# Mean nearest-neighbour distance and surface energy for films that contain lithium

The table lists 8 films that contain lithium. For each, it gives the mean nearest-neighbour distance and surface energy. The values were calculated with SevenNet-0 in SevenNet.

```
crystal         crystal structure    film  mean nearest-neighbour distance (Å)  surface energy (J/m²)
BaLiBi(11-20)               P-6m2   4.9 Å                                 3.01                  0.443
Li2Te(110)           antifluorite  11.5 Å                                 2.76                  0.316
Li2Au3Sn(010)                C2/m   8.4 Å                                 2.74                  0.537
Li6SbAs(10-10)               R-3m   6.5 Å                                 2.54                  0.530
LiCoAs(001)                P4/nmm  18.2 Å                                 2.44                  0.333
Li2ScInO4(100)              I-4m2   8.5 Å                                 2.10                  0.708
LiNbO3(001)                  C2/c  19.6 Å                                 1.91                  1.684
LiAlO2(001)              P4_12_12   9.4 Å                                 1.78                  1.554
```

Of all the crystals, BaLiBi(11-20) reached the largest mean nearest-neighbour distance: 3.01 Å. LiAlO2(001) had the smallest mean nearest-neighbour distance: 1.78 Å. Mean nearest-neighbour distance and surface energy tended to move in opposite directions. A larger mean nearest-neighbour distance usually came with a lower surface energy. An exception appeared with Li2Au3Sn(010). Its mean nearest-neighbour distance of 2.74 Å exceeded the 2.44 Å of LiCoAs(001). Its surface energy of 0.537 J/m² was nonetheless higher than that of LiCoAs(001), which was 0.333 J/m².